Crystals of three elements: minimum direct gap and effective hole mass

The minimum direct gap and effective hole mass of 16 crystals of three elements follow. They were calculated with VASP 6.6.1, using mBJ. Structures: relaxed first with PBE, a separate method. The mass column needs no calculation. The formula fixes it.

```
crystal          structure  mean atomic mass (u)  minimum direct gap (eV)  hole mass (mₑ)
MgBeO2                P3m1                    16                    5.934             3.2
AlGaO3                  Cm                    29                    5.144             4.1
ScNbO4               P-4m2                    34                    2.909             1.5
SiGeS4                 I-4                    38                    3.339             1.6
Al3As2P              I-4m2                    44                    2.543             0.3
KNbS3                  R3m                    46                    1.730             0.8
GaInN2                 R3m                    53                    1.044             0.4
LuScO3                C2/m                    54                    5.209             1.9
Al4SbAs3              Amm2                    57                    1.444             0.3
Y2Mg3As4             P-43m                    61                    2.170             0.6
MgZnSe2               P3m1                    62                    2.991             0.6
ZnAg2O2             P2_1/c                    63                    0.551             0.9
Sr2CdP2               Ibam                    70                    1.734             0.5
AlAuS2            P6_3/mmc                    72                    2.597             1.7
HfPbO3    cubic perovskite                    87                    3.508             0.6
Sr4Sb2O             I4/mmm                    87                    1.622             0.4
```

The minimum direct gap ranges from 0.551 eV for ZnAg2O2 to 5.934 eV for MgBeO2. There is a positive tendency. Where the effective hole mass is larger, the minimum direct gap is mostly larger too. An exception: ZnAg2O2 has a larger effective hole mass than Al3As2P (0.9 mₑ against 0.3 mₑ). Its minimum direct gap is smaller all the same (0.551 eV against 2.543 eV). Split the table. The 7 crystals that contain oxygen average 3.554 eV in minimum direct gap. The others average 2.177 eV.